# Lattice parameter a, shear modulus and elastic constant C11 of crystals with the half-Heusler structure: calculated values

The table lists the lattice parameter a, shear modulus and elastic constant C11 of 10 crystals with the half-Heusler structure, calculated with PBE in the unnamed code. The mean atomic mass is not a calculated result. It follows from the chemical formula.

```json
[
  {"crystal": "LuPtBi", "a (Å)": 6.6800, "shear modulus (GPa)": 40.22, "C11 (GPa)": 143.51, "mean atomic mass (u)": 193.01},
  {"crystal": "LuAuSn", "a (Å)": 6.6596, "shear modulus (GPa)": 41.25, "C11 (GPa)": 128.40, "mean atomic mass (u)": 163.55},
  {"crystal": "YPtSb", "a (Å)": 6.6188, "shear modulus (GPa)": 47.00, "C11 (GPa)": 156.97, "mean atomic mass (u)": 135.25},
  {"crystal": "VRuSb", "a (Å)": 6.0415, "shear modulus (GPa)": 47.33, "C11 (GPa)": 232.94, "mean atomic mass (u)": 91.26},
  {"crystal": "LiZnP", "a (Å)": 5.7473, "shear modulus (GPa)": 51.11, "C11 (GPa)": 125.75, "mean atomic mass (u)": 34.43},
  {"crystal": "ZrPtSi", "a (Å)": 6.1314, "shear modulus (GPa)": 62.40, "C11 (GPa)": 220.18, "mean atomic mass (u)": 104.80},
  {"crystal": "NbRuSb", "a (Å)": 6.1896, "shear modulus (GPa)": 66.01, "C11 (GPa)": 258.55, "mean atomic mass (u)": 105.25},
  {"crystal": "TiNiSn", "a (Å)": 5.9502, "shear modulus (GPa)": 67.99, "C11 (GPa)": 220.36, "mean atomic mass (u)": 75.09},
  {"crystal": "TaRuSb", "a (Å)": 6.1878, "shear modulus (GPa)": 70.38, "C11 (GPa)": 268.93, "mean atomic mass (u)": 134.59},
  {"crystal": "VCoSi", "a (Å)": 5.4188, "shear modulus (GPa)": 105.64, "C11 (GPa)": 320.88, "mean atomic mass (u)": 45.99}
]
```

The extremes of elastic constant C11 are 320.88 GPa for VCoSi and 125.75 GPa for LiZnP. Sorting by elastic constant C11 shows a tendency: a higher elastic constant C11 is usually paired with a higher shear modulus. Compare LuPtBi and LiZnP. The elastic constant C11 is 143.51 GPa for LuPtBi and 125.75 GPa for LiZnP, and the shear modulus is 40.22 GPa for LuPtBi and 51.11 GPa for LiZnP. The crystal with the higher elastic constant C11 thus has the lower shear modulus, against the tendency. Averaged over the 3 crystals that contain ruthenium, the elastic constant C11 is 253.47 GPa. Over the remaining crystals it is 188.01 GPa. The elastic constant C11 increases steadily down the group in the series VRuSb 232.94 GPa, NbRuSb 258.55 GPa, TaRuSb 268.93 GPa.